### Computed mean nearest-neighbour distance and surface energy for films with (11-20) faces that contain copper

In this section I turn to 16 films with (11-20) faces that contain copper. Their mean nearest-neighbour distance and surface energy, as listed below, come from calculations with EAM that I carried out in LAMMPS.

\begin{tabular}{lrrrr}
\hline
crystal & crystal structure & film & mean nearest-neighbour distance (Å) & surface energy (J/m²) \\
\hline
CoCuAg(11-20) & P3m1 & 4.0 Å & 2.5061 & 1.504 \\
Co2Ni3Cu2(11-20) & R3m & 3.7 Å & 2.4598 & 2.048 \\
Cu2Au(11-20) & CdI2 type & 6.8 Å & 2.5232 & 1.609 \\
AlCuAg(11-20) & P3m1 & 4.2 Å & 2.6099 & 1.345 \\
FeNiCu(11-20) & P3m1 & 6.2 Å & 2.4748 & 1.813 \\
NiCu(11-20) & R-3m & 7.5 Å & 2.4868 & 2.785 \\
AlNiCu(11-20) & P3m1 & 4.0 Å & 2.5175 & 1.615 \\
FeCu(11-20) & R-3m & 4.9 Å & 2.4901 & 1.699 \\
AlCu(11-20) & WC type & 5.5 Å & 2.5328 & 1.425 \\
Cu3Au(11-20) & R-3m & 8.1 Å & 2.5209 & 1.550 \\
CoCu2Ag(11-20) & P-6m2 & 5.2 Å & 2.5003 & 1.463 \\
Al3Cu(11-20) & R-3m & 5.7 Å & 2.5761 & 1.179 \\
TiCu(11-20) & WC type & 4.1 Å & 2.6492 & 1.704 \\
CoCu(11-20) & WC type & 3.7 Å & 2.4604 & 2.015 \\
CoNiCu(11-20) & P3m1 & 3.7 Å & 2.4592 & 2.037 \\
Cu3AgPt(11-20) & R3m & 6.8 Å & 2.5416 & 1.738 \\
\hline
\end{tabular}

No crystal in the table exceeds NiCu(11-20) in surface energy (2.785 J/m²), and none falls below Al3Cu(11-20) (1.179 J/m²). A higher surface energy goes, in most cases, with a smaller mean nearest-neighbour distance. A counterexample: TiCu(11-20) (surface energy 1.704 J/m², mean nearest-neighbour distance 2.6492 Å) and CoCu2Ag(11-20) (surface energy 1.463 J/m², mean nearest-neighbour distance 2.5003 Å). The surface energy of TiCu(11-20) is higher, yet its mean nearest-neighbour distance is larger. Likewise, Cu3AgPt(11-20) has a higher surface energy than CoCuAg(11-20), at 1.738 J/m² against 1.504 J/m², while its mean nearest-neighbour distance of 2.5416 Å is nonetheless larger than the value of 2.5061 Å for CoCuAg(11-20).